Listed: transverse speed of sound and bulk modulus of 13 crystals of space group R32, computed with SevenNet-l3i5 in SevenNet.

| crystal | transverse speed of sound (km/s) | bulk modulus (GPa) |
|---|---|---|
| AlInS3 | 2.70 | 83.7 |
| Mo3AsP2 | 2.98 | 188.2 |
| HgGeO3 | 1.68 | 140.6 |
| ScAl2GaO6 | 4.66 | 207.9 |
| AlInSe3 | 1.85 | 64.8 |
| Nb3V3As2 | 3.23 | 211.8 |
| ZnSiO3 | 3.73 | 202.1 |
| La3AlO6 | 2.72 | 112.1 |
| Ta2NbN3 | 3.93 | 334.8 |
| AlInO3 | 3.80 | 189.2 |
| RbZn2BO3F2 | 2.19 | 26.7 |
| NbCrWN3 | 2.91 | 262.7 |
| Ta2VN3 | 3.23 | 256.5 |

The highest bulk modulus is found for Ta2NbN3 (334.8 GPa), the lowest for RbZn2BO3F2 (26.7 GPa). A tendency is seen: as the bulk modulus rises, the transverse speed of sound mostly rises with it. Compare NbCrWN3 (bulk modulus 262.7 GPa, transverse speed of sound 2.91 km/s) with AlInO3 (bulk modulus 189.2 GPa, transverse speed of sound 3.80 km/s). NbCrWN3 has the higher bulk modulus, yet the lower transverse speed of sound. The mean bulk modulus is 284.7 GPa for the 3 crystals that contain nitrogen and 142.7 GPa for all others. Going down a group in the series AlInO3 189.2 GPa, AlInS3 83.7 GPa, AlInSe3 64.8 GPa, the bulk modulus goes down at every step. ScAl2GaO6 and Nb3V3As2 have nearly the same bulk modulus (207.9 GPa and 211.8 GPa), but their transverse speed of sound differs clearly: 4.66 km/s against 3.23 km/s.